This entry lists 10 point defects in crystals that contain antimony together with their distance to the site's neighbours and change in volume per atom, which I obtained from PBE calculations in VASP.

```
crystal	crystal structure	defect	mean distance to neighbours (Å)	change in volume (%)
Sb	R-3m	12.5% Ge	2.80	-3.1
Ta3Sb	Pm-3n	Ge-doped, cell of 32 atoms	2.91	-0.8
Al2GaSb3	P3m1	5.56% Zn	2.65	-0.3
Hf2CuSb3	P-4m2	Zn-doped, cell of 24 atoms	2.91	0.5
AlGa2Sb3	P3m1	Si-doped, cell of 24 atoms	2.68	0.6
LaSbTe	P4/nmm	Bi-doped, cell of 24 atoms	3.34	0.6
NiSb2	Pnnm	Pb-doped, cell of 24 atoms	2.78	0.7
Al2In3Sb4As	Cm	Pb-doped, cell of 30 atoms	2.94	1.3
Al3In2Sb5	R3m	Pb-doped, cell of 30 atoms	2.97	1.4
GaAlSb2	P-4m2	25% Cd	2.77	1.9
```

In this set the change in volume per atom is smallest for Sb with 12.5% Ge (−3.1 %) and largest for GaAlSb2 with 25% Cd (1.9 %). Knowing the change in volume per atom of a crystal in this table tells me little about its distance to the site's neighbours. I get a mean change in volume per atom of 1.0 % for the 5 crystals that contain aluminium and −0.4 % for the remaining ones.